The following table holds calculated volume per atom and density for 11 crystals of space group Pmma that contain tungsten. The calculations used PBE and were run in CP2K. Unlike the other columns, the mean atomic mass is taken from the formula, not from the calculations.

| crystal | volume per atom (Å³) | mean atomic mass (u) | density (g/cm³) |
|---|---|---|---|
| PtW | 15.46 | 189.5 | 20.35 |
| WGe | 15.50 | 128.2 | 13.74 |
| WMoO6 | 14.44 | 47.0 | 5.40 |
| WSeO6 | 15.36 | 44.9 | 4.85 |
| CuW | 14.13 | 123.7 | 14.53 |
| NbVW2Si4Ge4 | 14.68 | 76.2 | 8.62 |
| NbWCN | 10.53 | 75.7 | 11.94 |
| CrWO6 | 14.62 | 41.5 | 4.71 |
| IrW | 15.05 | 188.0 | 20.75 |
| WGeO5 | 12.74 | 48.1 | 6.26 |
| HfWO5 | 12.67 | 63.2 | 8.28 |

The density ranges from 4.71 g/cm³ for CrWO6 to 20.75 g/cm³ for IrW. As a tendency, the mean atomic mass is higher in those crystals whose density is higher. CuW and WGe go against this tendency: CuW has the higher density of the two (14.53 g/cm³ against 13.74 g/cm³), yet its mean atomic mass, 123.7 u, is lower than that of WGe, 128.2 u. That WGe is less dense than CuW although its atoms are heavier is explained by the space they occupy. Each atom of WGe takes 15.50 Å³, each atom of CuW only 14.13 Å³.